# Band gap, volume per atom and density for a set of crystals that contain selenium

This table gives the band gap, volume per atom and density for 11 crystals that contain selenium. The values come from calculations with r2SCAN+rVV10, done in the unnamed plane-wave code. The mean atomic mass follows directly from the formula. No calculation is needed for it.

| crystal | band gap (eV) | volume per atom (Å³) | mean atomic mass (u) | density (g/cm³) |
|---|---|---|---|---|
| Ni2PtSe6 (R-3) | 0.00 | 18.9 | 87.4 | 7.7 |
| HfSe3 (P2_1/m) | 0.52 | 23.6 | 103.9 | 7.3 |
| ZrHfSi2Se2 (P4mm) | 0.00 | 18.5 | 80.6 | 7.2 |
| Zn3Hg3TeSe3S2 (P31m) | 0.53 | 25.3 | 102.2 | 6.7 |
| Hg2Pb2SeS3 (R3m) | 0.83 | 30.6 | 123.8 | 6.7 |
| TiNbSe (P4/nmm) | 0.00 | 18.6 | 73.2 | 6.5 |
| BiSb5Te6Se3 (Cm) | 0.23 | 31.3 | 121.4 | 6.4 |
| InCuSe2 (P-4m2) | 0.00 | 24.2 | 84.1 | 5.8 |
| GaCuSe2 (P-4m2) | 0.26 | 21.5 | 72.8 | 5.6 |
| TiNb2SnSe4S4 (C2/m) | 0.00 | 21.7 | 66.4 | 5.1 |
| CsNaSe (P4/nmm) | 1.84 | 37.1 | 78.3 | 3.5 |

At the top of the range in volume per atom stands CsNaSe, with 37.1 Å³. At the bottom stands ZrHfSi2Se2, with 18.5 Å³. The band gap and the volume per atom tend to rise together. Where the band gap is larger, the volume per atom is mostly larger too. GaCuSe2 and InCuSe2 go against this tendency. The band gap of GaCuSe2 is larger, 0.26 eV against 0.00 eV. Yet its volume per atom is smaller, 21.5 Å³ against 24.2 Å³. These results say nothing about whether each crystal can be made. Some have so far only been described on paper.